Worked example: band gap, formation energy and effective electron mass for crystals that contain fluorine

The band gap, formation energy and effective electron mass of 10 crystals that contain fluorine are given below. These values come from calculations with PBEsol in VASP. The calculations do not produce the mean atomic mass. That value is fixed by the composition of each crystal.

| crystal | band gap (eV) | formation energy (eV/atom) | electron mass (mₑ) | mean atomic mass (u) |
|---|---|---|---|---|
| Cs4Sn3PbF12 (Im-3m) | 1.54 | -2.476 | 0.3 | 66.15 |
| TlSbF8 (Amm2) | 1.39 | -2.030 | 0.4 | 47.81 |
| TlHClF (Ima2) | 2.70 | -1.285 | 0.4 | 64.96 |
| K9Te3HF2 (P-3m1) | 2.76 | -1.379 | 0.4 | 51.58 |
| AlTlF4 (I4/mcm) | 4.12 | -2.991 | 0.5 | 51.23 |
| LiZnF3 (Pnma) | 3.95 | -2.545 | 0.5 | 25.86 |
| Al3GaF12 (Im-3m) | 6.13 | -3.328 | 0.6 | 23.67 |
| AuAsF4 (Cmmm) | 0.37 | -1.263 | 0.7 | 57.98 |
| Cs3CdPb2F9 (P-3m1) | 3.60 | -2.493 | 0.7 | 73.10 |
| Mg3HgF8 (Pmmm) | 2.69 | -2.953 | 0.7 | 35.46 |

Of all the crystals, Al3GaF12 has the largest band gap, with 6.13 eV. At the other end stands AuAsF4, with 0.37 eV. Next we compare the band gap with the formation energy. Crystals with a larger band gap mostly have a lower formation energy. TlHClF and Cs4Sn3PbF12 run against this tendency. Although TlHClF has the larger band gap (2.70 eV, compared with 1.54 eV for Cs4Sn3PbF12), its formation energy of -1.285 eV/atom is higher than the -2.476 eV/atom of Cs4Sn3PbF12. Next, compare K9Te3HF2 with Mg3HgF8. This comparison also goes against the tendency. The band gap is 2.76 eV for K9Te3HF2 and 2.69 eV for Mg3HgF8, so the band gap of K9Te3HF2 is larger. The formation energy is -1.379 eV/atom for K9Te3HF2 and -2.953 eV/atom for Mg3HgF8. Thus the formation energy of K9Te3HF2 is higher than that of Mg3HgF8. Take TlHClF (band gap 2.70 eV) and Mg3HgF8 (band gap 2.69 eV). These values are close. The formation energies, -1.285 eV/atom and -2.953 eV/atom, are not.

Band gaps calculated with PBEsol are usually smaller than measured ones.